**Calculated band gap and effective hole mass of crystals of four elements**

The table lists 11 crystals of four elements with their band gap and effective hole mass, all calculated with PBEsol in GPAW 26.7.0. All structures used here come from an earlier relaxation with r2SCAN.

\begin{tabular}{lrrr}
\hline
crystal & structure & band gap (eV) & hole mass (mₑ) \\
\hline
ZrHfSn2O8 & Pmm2 & 2.9 & 4.875 \\
AlCoBi2O6 & R3 & 0.7 & 1.931 \\
InTlTeS4 & I-4 & 1.0 & 1.767 \\
BaSrCu4O4 & I-4m2 & 1.6 & 1.375 \\
SiGeSn2O8 & Immm & 1.3 & 1.370 \\
ScCuSeS & Pmm2 & 1.1 & 1.135 \\
LiTa2AgS6 & R3 & 0.7 & 0.903 \\
Na2BeSnS4 & I-4 & 2.3 & 0.622 \\
VCu3Se3S & R3m & 0.8 & 0.578 \\
MgBe4CdTe6 & P3 & 2.3 & 0.345 \\
Al2Ga4AsP5 & P1 & 1.5 & 0.289 \\
\hline
\end{tabular}

There is no clear connection here between the band gap and the effective hole mass.